## Films that contain aluminium: mean nearest-neighbour distance, surface energy and work function

The table lists the mean nearest-neighbour distance, surface energy and work function of 10 films that contain aluminium, calculated with PBEsol in GPAW 26.7.0.

| crystal | crystal structure | film | mean nearest-neighbour distance (Å) | surface energy (J/m²) | work function (eV) |
|---|---|---|---|---|---|
| AlN(110) | rock salt | 4.3 Å | 1.992 | 3.698 | 4.420 |
| AlInBAs3(100) | Imm2 | 9.6 Å | 2.307 | 0.590 | 4.688 |
| AlCo(110) | CsCl type | 10.0 Å | 2.422 | 2.420 | 4.958 |
| Al4RuOs(110) | C2/m | 11.8 Å | 2.550 | 2.543 | 4.378 |
| AlAgAu(11-20) | R3m | 7.4 Å | 2.593 | 1.115 | 4.530 |
| Y2AlSi2(100) | Immm | 4.1 Å | 2.655 | 1.460 | 3.607 |
| Li5Al4(10-10) | P-3m1 | 3.8 Å | 2.667 | 0.860 | 2.472 |
| Li9Al4(001) | C2/m | 15.5 Å | 2.694 | 0.753 | 2.921 |
| NaAlSi(100) | P4/nmm | 6.2 Å | 2.706 | 0.760 | 3.861 |
| Ti3Al(0001) | P6_3/mmc | 9.2 Å | 2.745 | 2.162 | 4.329 |

The work function ranges from 2.472 eV for Li5Al4(10-10) to 4.958 eV for AlCo(110). In most cases, a larger work function goes with a smaller mean nearest-neighbour distance. The tendency does not hold for Ti3Al(0001) and Li5Al4(10-10). The work function of Ti3Al(0001) is larger, 4.329 eV against 2.472 eV, but its mean nearest-neighbour distance, 2.745 Å, is larger than that of Li5Al4(10-10), 2.667 Å. Likewise, AlCo(110) has a larger work function than AlN(110) (4.958 eV and 4.420 eV, respectively), while the mean nearest-neighbour distance of AlCo(110) (2.422 Å) is larger than that of AlN(110) (1.992 Å). AlN(110) and Al4RuOs(110) match closely in work function (4.420 eV, 4.378 eV) but not in mean nearest-neighbour distance (1.992 Å, 2.550 Å).